The table lists volume per atom and density for 14 crystals of space group R-3m that contain oxygen, calculated with PET-MAD-S 1.6 in UPET 0.3.1. The mean atomic mass is fixed by the formula and is not a result of the runs.

| crystal | volume per atom (Å³) | mean atomic mass (u) | density (g/cm³) |
|---|---|---|---|
| LiTiO2 | 8.964 | 21.70 | 4.0 |
| Mg3ZnO4 | 9.409 | 25.29 | 4.5 |
| Mg3Zn2O5 | 9.467 | 28.37 | 5.0 |
| NaCoO2 | 9.283 | 28.48 | 5.1 |
| V2O3 | 18.390 | 29.98 | 2.7 |
| Sc3Zn2AlO8 | 11.240 | 30.04 | 4.4 |
| AlCuO2 | 9.922 | 30.63 | 5.1 |
| ZrTiO4 | 10.091 | 33.85 | 5.6 |
| CuPdO2 | 10.983 | 50.49 | 7.6 |
| GaAgO2 | 11.977 | 52.40 | 7.3 |
| InCuO2 | 13.653 | 52.59 | 6.4 |
| Zn2Cd3O5 | 11.636 | 54.80 | 7.8 |
| Mo2As2O | 19.906 | 71.55 | 6.0 |
| Re2PbO6 | 12.896 | 75.07 | 9.7 |

A higher mean atomic mass generally goes with a larger volume per atom here, though not in every case. CuPdO2 and V2O3 go against this: CuPdO2 has the higher mean atomic mass (50.49 u against 29.98 u) but the smaller volume per atom (10.983 Å³ against 18.390 Å³).

Of all entries, Mo2As2O has the largest volume per atom, 19.906 Å³, and LiTiO2 the smallest volume per atom, 8.964 Å³. V2O3 and Sc3Zn2AlO8 differ little in mean atomic mass, 29.98 u against 30.04 u, yet clearly in volume per atom, 18.390 Å³ against 11.240 Å³.